### A look at maximum atomic spin moment, gap between filled and empty levels, distance to the site's neighbours and change in volume per atom in point defects in crystals that contain caesium

None of the numbers below were measured. The maximum atomic spin moment, gap between filled and empty levels, distance to the site's neighbours and change in volume per atom of these 6 point defects in crystals that contain caesium were calculated with r2SCAN in the unnamed plane-wave code.

| crystal | crystal structure | defect | max. spin moment of an atom (μB) | gap between filled and empty levels (eV) | mean distance to neighbours (Å) | change in volume (%) |
|---|---|---|---|---|---|---|
| CsBe2BO3F2 | R32 | N-doped, cell of 36 atoms | 0.425 | 2.369 | 1.45 | 0.535 |
| CsCSN | Pnma | Ga-doped, cell of 32 atoms | 0.579 | 1.208 | 1.78 | 2.245 |
| Cs4AgAu3O4 | Fmm2 | Co-doped, cell of 36 atoms | 1.719 | 0.543 | 1.78 | -0.609 |
| CsCuC2 | P4_2/mmc | P-doped, cell of 32 atoms | 0.261 | 0.228 | 1.63 | 0.803 |
| CsPH2O4 | P2_1/m | Si-doped, cell of 32 atoms | 0.139 | 0.000 | 1.63 | 4.674 |
| Cs2SnCl6 | Fm-3m | Cr-doped, cell of 36 atoms | 2.098 | 0.000 | 2.31 | -1.548 |

Cr-doped Cs2SnCl6 has the largest distance to the site's neighbours in the table, at 2.31 Å, and N-doped CsBe2BO3F2 the smallest, at 1.45 Å. A larger maximum atomic spin moment mostly comes with a larger distance to the site's neighbours. Compare N-doped CsBe2BO3F2 with Si-doped CsPH2O4. N-doped CsBe2BO3F2 has a larger maximum atomic spin moment, 0.425 μB against 0.139 μB, and still its distance to the site's neighbours, at 1.45 Å, is smaller than that of Si-doped CsPH2O4, at 1.63 Å.